Band gaps for a set of crystals of space group P3m1

The following 11 crystals of space group P3m1 were calculated with LDA in SIESTA, and the table gives their band gaps. The calculations were performed on structures previously relaxed with PBEsol. Unlike the other columns, the mean atomic mass is obtained from the formula and not computed.

```
crystal    band gap (eV)  mean atomic mass (u)
Si4GeC5            1.629                  24.5
GaAl3N4            3.542                  25.8
GaBP2              0.284                  35.6
AlGa5P6            1.298                  46.8
Y3GaN4             0.906                  49.1
Mg6TeSe4S          1.520                  51.8
NiPtSi3            0.000                  67.6
CoNiPd             0.000                  74.7
MgZnHg2S4          0.691                  77.4
ZnCdSe2            0.677                  83.9
BaSrZnAs2          0.000                  88.0
```

The band gap and the mean atomic mass broadly move in opposite directions: a larger band gap usually comes with a lower mean atomic mass. Mg6TeSe4S and GaBP2 do not follow this tendency. Mg6TeSe4S has the larger band gap (1.520 eV against 0.284 eV), but its mean atomic mass (51.8 u) is higher than that of GaBP2 (35.6 u).